# Films that contain selenium: electron affinity and minimum direct gap

The table below lists the electron affinity and minimum direct gap of 7 films that contain selenium, calculated with SCAN in VASP. The crystal structures had been relaxed with PBE before these calculations.

```
crystal           crystal structure                     film  electron affinity (eV)  minimum direct gap (eV)
Mg4TeSe3(11-20)                 R3m                    4.3 Å                   3.036                     3.50
Zn2Cd3TeSe4(010)                 Cm                    4.3 Å                   3.599                     2.34
MgZnSeS(11-20)                 P3m1                    4.1 Å                   3.066                     3.55
PbSe(001)                 rock salt                   18.6 Å                   3.654                     1.10
Cd6Te5Se(10-10)                P31m                    6.9 Å                   3.830                     1.94
Cd3Te2Se(10-10)                   –  12 Å, Se at the surface                   4.428                     1.35
BeCd2Se2S(010)                 Imm2                    6.1 Å                   3.731                     1.68
```

The electron affinity ranged from 3.036 eV for Mg4TeSe3(11-20) to 4.428 eV for Cd3Te2Se(10-10). There was a general trend in the table for the minimum direct gap to be smaller when the electron affinity was larger. The trend did not hold for Cd6Te5Se(10-10) and PbSe(001): Cd6Te5Se(10-10) had the larger electron affinity (3.830 eV, against 3.654 eV for PbSe(001)), but its minimum direct gap, 1.94 eV, was larger than that of PbSe(001), 1.10 eV.